### Crystals that contain selenium compared by minimum direct gaps

For 6 crystals that contain selenium, the table gives minimum direct gaps as calculated with DD-RSH-CAM in VASP 6.6.1. The crystal structures were relaxed beforehand with another method, r2SCAN. The column of mean atomic mass follows from the formula alone.

\begin{tabular}{lrr}
\hline
crystal & minimum direct gap (eV) & mean atomic mass (u) \\
\hline
MgZnSe2 (P-4m2) & 3.43 & 62 \\
AlPSe2S2 (C2) & 3.36 & 47 \\
HfSe2 (P2\_1/c) & 1.59 & 112 \\
Ca2SeS (P-4m2) & 5.01 & 48 \\
Al3CuAs2Se2 (P-4m2) & 2.32 & 57 \\
LaInSe3 (Pnma) & 1.81 & 98 \\
\hline
\end{tabular}

- At the top of the range, Ca2SeS reaches a minimum direct gap of 5.01 eV. At the bottom stands HfSe2 with 1.59 eV.
- As a rule, a higher mean atomic mass goes with a smaller minimum direct gap in this table.
- Compare MgZnSe2 with AlPSe2S2: MgZnSe2 has the higher mean atomic mass, 62 u against 47 u, and still its minimum direct gap (3.43 eV) is larger than that of AlPSe2S2 (3.36 eV).